### Computed electron affinity and band gap of films with (110) faces

The electron affinity and band gap of 7 films with (110) faces were calculated with PBEsol in VASP and are gathered in the table that follows. The crystal structures used here had been relaxed beforehand with r2SCAN.

| crystal | crystal structure | film | electron affinity (eV) | band gap (eV) |
|---|---|---|---|---|
| Pb7SeS6(110) | C2/m | 8.3 Å | 3.6 | 1.13 |
| NbN(110) | I4_1md | 17.5 Å | 2.7 | 0.25 |
| InSb(110) | zinc blende | 11.6 Å | 4.0 | 0.53 |
| ZrCoBi(110) | half-Heusler | 4.4 Å | 3.8 | 0.16 |
| MgO(110) | rock salt | 19.3 Å | 2.5 | 2.21 |
| AgGaS2(110) | I-42d | 8.2 Å | 4.3 | 1.74 |
| SiGe(110) | zinc blende | 15.9 Å, H-capped | 3.6 | 0.76 |

No consistent pattern links the band gap to the electron affinity among these crystals.